Computed surface energy and mean nearest-neighbour distance for films with (110) faces that contain zinc

Below are 10 films with (110) faces that contain zinc. Their surface energy and mean nearest-neighbour distance were calculated with SevenNet-l3i5. The program was SevenNet.

```json
[
  {"crystal": "ZnCu2GeSe2S2(110)", "crystal structure": "Pmn2_1", "film": "10.0 Å", "surface energy (J/m²)": 0.2, "mean nearest-neighbour distance (Å)": 2.2996},
  {"crystal": "LiZn(110)", "crystal structure": "CsCl type", "film": "6.4 Å", "surface energy (J/m²)": 0.5, "mean nearest-neighbour distance (Å)": 2.5982},
  {"crystal": "Ho2ZnPd(110)", "crystal structure": "P4/mmm", "film": "5.0 Å", "surface energy (J/m²)": 0.6, "mean nearest-neighbour distance (Å)": 2.8488},
  {"crystal": "MgZnO2(110)", "crystal structure": "P4/mmm", "film": "6.4 Å", "surface energy (J/m²)": 0.7, "mean nearest-neighbour distance (Å)": 2.1269},
  {"crystal": "ZnO(110)", "crystal structure": "zinc blende", "film": "8.2 Å", "surface energy (J/m²)": 0.9, "mean nearest-neighbour distance (Å)": 1.9487},
  {"crystal": "MgZn2O3(110)", "crystal structure": "Cmc2_1", "film": "9.7 Å", "surface energy (J/m²)": 1.0, "mean nearest-neighbour distance (Å)": 1.9425},
  {"crystal": "MnZn2Cu(110)", "crystal structure": "P4/mmm", "film": "3.8 Å", "surface energy (J/m²)": 1.3, "mean nearest-neighbour distance (Å)": 2.5922},
  {"crystal": "ZnRu2Ge(110)", "crystal structure": "P4/mmm", "film": "4.2 Å", "surface energy (J/m²)": 1.4, "mean nearest-neighbour distance (Å)": 2.6866},
  {"crystal": "ZnNi(110)", "crystal structure": "P4/mmm", "film": "11.5 Å", "surface energy (J/m²)": 1.4, "mean nearest-neighbour distance (Å)": 2.5043},
  {"crystal": "Mg4ZnO5(110)", "crystal structure": "I4/m", "film": "14.2 Å", "surface energy (J/m²)": 1.5, "mean nearest-neighbour distance (Å)": 2.0623}
]
```

In this table the surface energy and the mean nearest-neighbour distance show no clear relation. The mean nearest-neighbour distance ranges from 1.9425 Å for MgZn2O3(110) to 2.8488 Å for Ho2ZnPd(110).